The table below lists maximum shift of a host atom, outward shift of the neighbours and defect formation energy for 13 point defects in crystals that contain carbon, calculated with r2SCAN in the unnamed plane-wave code.

```
crystal     crystal structure                                                                                       defect  max. shift of a host atom (Å)  mean outward shift of neighbours (Å)  defect formation energy (eV)
ZrVC2                  P4/mmm  C vacancy (next to 4 V and 2 Zr), +1.5% biaxial strain in the (001) plane, cell of 31 atoms                           0.27                                  0.17                          -1.3
ZrHf3C4                  Pmmm                                                          Hf-on-Zr antisite, cell of 32 atoms                           0.01                                 -0.01                          -0.2
HfTa2Nb2C5                R3m                                          C vacancy (next to 3 Nb and 3 Ta), cell of 29 atoms                           0.13                                  0.12                           0.1
Nb3CN2                   Amm2                                                                  C vacancy, cell of 29 atoms                           0.04                                  0.04                           1.7
Hf8C3N5                  C2/m                                              C-on-N antisite (site 3 of 3), cell of 32 atoms                           0.04                                 -0.01                           2.0
Nb4P3C                   P3m1                                                    C vacancy (site 2 of 2), cell of 47 atoms                           0.24                                  0.19                           2.0
NbW2Mo2C5                P3m1                                                   C vacancy (next to 6 Mo), cell of 39 atoms                           0.04                                  0.03                           2.1
Ti4Al2WC3                 R3m                                   W-on-Al antisite (next to 6 Al and 6 Ti), cell of 40 atoms                           0.04                                 -0.01                           2.4
Nb2AsC               P6_3/mmc                                                                 As vacancy, cell of 31 atoms                           0.04                                  0.03                           2.5
ZnAl3C3                   R3m                                                                 Zn vacancy, cell of 27 atoms                           0.54                                  0.11                           3.1
Ti4HgPbC2               P-6m2                                                                  C vacancy, cell of 31 atoms                           0.10                                  0.08                           3.4
SiC                    P6_3mc                                                    C vacancy (site 2 of 2), cell of 71 atoms                           0.03                                 -0.02                           4.5
TiSiC2                    R3m                                                   Si vacancy (site 2 of 4), cell of 47 atoms                           1.70                                  1.28                           5.9
```

Of all entries, the Si vacancy in TiSiC2 has the largest maximum shift of a host atom (1.70 Å) and the Hf-on-Zr antisite in ZrHf3C4 the smallest (0.01 Å). As a tendency, the crystals whose maximum shift of a host atom is larger also show a larger outward shift of the neighbours. Compared with the C vacancy in Nb4P3C, the Zn vacancy in ZnAl3C3 has a larger maximum shift of a host atom, 0.54 Å against 0.24 Å. Its outward shift of the neighbours, however, is smaller: 0.11 Å against 0.19 Å. The mean maximum shift of a host atom is 0.61 Å among the 3 crystals that contain titanium and 0.14 Å among the remainder.